For 14 films that contain oxygen, we calculated the ionisation energy, minimum direct gap and electron affinity with PW91, using VASP. The results are given below. Structural relaxation had been carried out with PBEsol before the present calculations.

<table>
<tr><th>crystal</th><th>crystal structure</th><th>film</th><th>ionisation energy (eV)</th><th>minimum direct gap (eV)</th><th>electron affinity (eV)</th></tr>
<tr><td>MgZr2O5(001)</td><td>Cmcm</td><td>15.6 Å</td><td>5.4</td><td>3.9</td><td>1.6</td></tr>
<tr><td>LiAlO2(001)</td><td>P4_12_12</td><td>7.8 Å</td><td>6.4</td><td>3.8</td><td>2.6</td></tr>
<tr><td>Sc2O3(0001)</td><td>P-3m1</td><td>11.1 Å</td><td>7.0</td><td>4.0</td><td>3.1</td></tr>
<tr><td>TiZnO3(0001)</td><td>R-3</td><td>9.2 Å</td><td>6.5</td><td>3.2</td><td>3.4</td></tr>
<tr><td>ZrHfO4(100)</td><td>P2_1</td><td>10.1 Å</td><td>7.1</td><td>3.5</td><td>3.7</td></tr>
<tr><td>Na2TaNbO6(11-20)</td><td>R-3</td><td>11.0 Å</td><td>6.6</td><td>2.8</td><td>3.8</td></tr>
<tr><td>YNbO4(010)</td><td>P2/c</td><td>10.8 Å</td><td>7.1</td><td>3.3</td><td>3.9</td></tr>
<tr><td>ZrTiO4(100)</td><td>Pmma</td><td>9.7 Å</td><td>6.5</td><td>2.6</td><td>4.3</td></tr>
<tr><td>Ta2O5(010)</td><td>Cmmm</td><td>13.0 Å</td><td>5.6</td><td>2.0</td><td>4.7</td></tr>
<tr><td>ZnO(10-10)</td><td>wurtzite</td><td>8.4 Å</td><td>5.8</td><td>1.1</td><td>4.8</td></tr>
<tr><td>SiO2(0001)</td><td>P3_121</td><td>9.1 Å</td><td>8.4</td><td>3.7</td><td>4.8</td></tr>
<tr><td>TiO2(001)</td><td>I4_1/amd</td><td>21.5 Å</td><td>6.2</td><td>1.8</td><td>4.9</td></tr>
<tr><td>SnO2(100)</td><td>rutile</td><td>4.8 Å</td><td>8.1</td><td>2.0</td><td>6.2</td></tr>
<tr><td>GeSnO4(010)</td><td>P2_1/c</td><td>7.0 Å</td><td>8.1</td><td>1.9</td><td>6.3</td></tr>
</table>

The electron affinity mostly decreases as the minimum direct gap increases. Compared with Na2TaNbO6(11-20), SiO2(0001) has a larger minimum direct gap (3.7 eV against 2.8 eV) but a larger electron affinity (4.8 eV against 3.8 eV), contrary to the trend. Sc2O3(0001) has the largest minimum direct gap in the table, and ZnO(10-10) has the smallest minimum direct gap.